### Results for crystals of space group C2/m (longitudinal speed of sound, volume per atom, transverse speed of sound and minimum optical phonon frequency)

The table lists 11 crystals of space group C2/m with their longitudinal speed of sound, volume per atom, transverse speed of sound and minimum optical phonon frequency. Every value comes from my EAM calculations in LAMMPS.

```
crystal      longitudinal speed of sound (km/s)  volume per atom (Å³)  transverse speed of sound (km/s)  min. optical phonon at Γ (cm⁻¹)
AgAuPt2                                     3.8                 15.58                               1.6                               65
Ag2Pt3                                      4.2                 15.14                               1.9                               99
FeCo2Pd2                                    5.0                 12.84                               2.2                              104
Co3Pd                                       5.1                 12.26                               2.4                              116
Fe6Co                                       5.9                 11.63                               3.1                              101
Fe2CoNi3Pd2                                 4.8                 12.33                               2.4                               74
Co2Cu2Ag                                    4.3                 12.87                               1.9                              124
Fe2CoNi4Pd                                  5.0                 11.73                               2.5                               98
Cu2AgPt                                     3.7                 13.66                               1.8                               84
FeCo2Pd                                     5.1                 12.15                               2.3                               26
Fe7Ni                                       6.0                 11.49                               3.1                               63
```

In this table, minimum optical phonon frequency does not follow volume per atom in any consistent direction. With a volume per atom of 12.26 Å³, Co3Pd is close to Fe2CoNi3Pd2 at 12.33 Å³. Their minimum optical phonon frequencies, though, are 116 cm⁻¹ and 74 cm⁻¹.